Effective hole mass, mean nearest-neighbour distance and band gap of crystals that contain hafnium

Calculations with rev-vdW-DF2 in CP2K 2026.2 provide the effective hole mass, mean nearest-neighbour distance and band gap of 17 crystals that contain hafnium, which are given in the table below.

| crystal | hole mass (mₑ) | mean nearest-neighbour distance (Å) | band gap (eV) |
|---|---|---|---|
| ZrHf2S6 (P-3m1) | 0.65 | 2.54 | 0.8 |
| HfGe5N8 (R-3m) | 0.31 | 1.97 | 0.7 |
| HfTiPb2O6 (I4mm) | 0.48 | 2.09 | 2.3 |
| HfPtSe2S2 (P2/m) | 0.52 | 2.50 | 0.5 |
| HfTiS4 (P3m1) | 0.23 | 2.49 | 0.4 |
| Hf3GeO8 (Cmmm) | 1.91 | 2.00 | 2.4 |
| HfTiO4 (P-42_1m) | 2.19 | 1.98 | 2.2 |
| ZrHf3S8 (C2/m) | 0.65 | 2.54 | 0.8 |
| ZrHfSe4 (P2/c) | 0.29 | 2.69 | 0.3 |
| Hf2GeN4 (R3m) | 0.87 | 2.00 | 0.4 |
| Zr4Hf3SnS16 (C2/m) | 0.62 | 2.55 | 0.3 |
| Hf4Se7S (P3m1) | 0.27 | 2.66 | 0.4 |
| HfO2 (I4_1/amd) | 1.76 | 2.05 | 4.4 |
| HfGe5N8 (I-4) | 1.07 | 1.88 | 1.2 |
| HfSiGe4N8 (C2/m) | 0.40 | 1.94 | 0.9 |
| Hf2Se3S (P-3m1) | 0.27 | 2.63 | 0.5 |
| HfO2 (Pca2_1) | 1.79 | 2.05 | 4.4 |

Of the crystals listed, HfTiO4 has the largest effective hole mass, 2.19 mₑ, and HfTiS4 the smallest, 0.23 mₑ. A tendency can be seen in the table: a larger effective hole mass mostly comes with a larger band gap. Not every pair follows this pattern. For Hf2GeN4 the effective hole mass is 0.87 mₑ and for HfSiGe4N8 it is 0.40 mₑ, so Hf2GeN4 has the larger effective hole mass, yet the band gap of Hf2GeN4, 0.4 eV, is smaller than the 0.9 eV of HfSiGe4N8. For the 5 crystals that contain oxygen, the effective hole mass averages 1.63 mₑ, against 0.51 mₑ for the other crystals.